## Crystals that contain niobium: calculated formation energy and product of resistivity and mean free path

For 13 crystals that contain niobium, the table reports formation energy and product of resistivity and mean free path. All entries come from PBEsol calculations run in the unnamed plane-wave code. These calculations leave open whether each crystal can be made. Some are known only on paper.

```
crystal           formation energy (eV/atom)  resistivity × mean free path (×10⁻¹⁶ Ω m²)
Nb2V (I4/mmm)                         0.0443                                       4.588
Nb3Cu (Cmmm)                          0.0246                                       7.972
TiNbMo (I4mm)                        -0.0695                                       6.620
TaNbW2 (P4/mmm)                      -0.0736                                       6.725
TaNbMo (P3m1)                        -0.0849                                       5.749
NbMo (P2_1/m)                        -0.0860                                       6.600
NbWMo2 (Heusler)                     -0.1099                                       7.047
HfNbC2 (P-6m2)                       -0.1920                                      10.051
HfNbSi2 (P4/mmm)                     -0.4114                                      11.988
TiTaNbRu3 (P4mm)                     -0.4206                                       9.055
NbAl2Ir (P4/mmm)                     -0.5028                                      11.106
TaNbVC3 (I4mm)                       -0.5716                                       8.844
TiTaNbC3 (I4mm)                      -0.7858                                       8.752
```

Crystals with a larger product of resistivity and mean free path mostly have a lower formation energy, though there are exceptions. Nb3Cu and NbMo run against this tendency: Nb3Cu has the larger product of resistivity and mean free path of the two (7.972 ×10⁻¹⁶ Ω m² against 6.600 ×10⁻¹⁶ Ω m²), yet its formation energy is higher (0.0246 eV/atom against -0.0860 eV/atom).